### Calculated formation energy and longitudinal speed of sound for crystals of four elements

The table lists formation energy and longitudinal speed of sound for 6 crystals of four elements, calculated with SevenNet-0 in SevenNet.

```
crystal	structure	formation energy (eV/atom)	longitudinal speed of sound (km/s)
Si3Ge8Sn6C3	Pm	0.44	3.95
Al4BSbAs4	Imm2	-0.26	5.22
VSn3TeS7	R3m	-0.46	3.41
Ta2Nb3C2N3	Amm2	-0.67	6.62
TaNb3C2N2	C2/m	-0.79	6.65
HfTaNb2O8	Pmmm	-2.75	6.11
```

Of the crystals listed, Si3Ge8Sn6C3 has the highest formation energy (0.44 eV/atom) and HfTaNb2O8 the lowest formation energy (−2.75 eV/atom). In most cases, the formation energy decreases as the longitudinal speed of sound increases. Si3Ge8Sn6C3 departs from this. Its longitudinal speed of sound is higher than that of VSn3TeS7 (3.95 km/s against 3.41 km/s), yet its formation energy is higher (0.44 eV/atom against −0.46 eV/atom).